### Computed values for films that contain carbon: mean nearest-neighbour distance and surface energy

Using SevenNet with SevenNet-0, the mean nearest-neighbour distance and surface energy were calculated for 9 films that contain carbon, and the results are gathered in the table.

| crystal | crystal structure | film | mean nearest-neighbour distance (Å) | surface energy (J/m²) |
|---|---|---|---|---|
| Ge3C2(110) | Imm2 | 4.9 Å | 2.007 | 1.1 |
| HfTiC(11-20) | R3m | 6.3 Å | 2.059 | 2.3 |
| W2C(001) | Pbcn | 5.2 Å | 2.080 | 3.9 |
| HfTa2C3(10-10) | P-3m1 | 8.3 Å | 2.126 | 3.4 |
| Ta2NbC3(001) | I4/mmm | 6.7 Å | 2.180 | 1.7 |
| ScHf2C3(10-10) | P-3m1 | 5.7 Å | 2.181 | 3.5 |
| Ta2CS(11-20) | R-3m | 14.6 Å | 2.262 | 1.5 |
| Hf3C2N(001) | Immm | 4.8 Å | 2.268 | 3.5 |
| ScNbInC(10-10) | P6_3mc | 8.4 Å | 2.364 | 1.7 |

Among these crystals, ScNbInC(10-10) has the largest mean nearest-neighbour distance at 2.364 Å, while Ge3C2(110) has the smallest at 2.007 Å. We find no consistent pattern linking the surface energy to the mean nearest-neighbour distance in this table.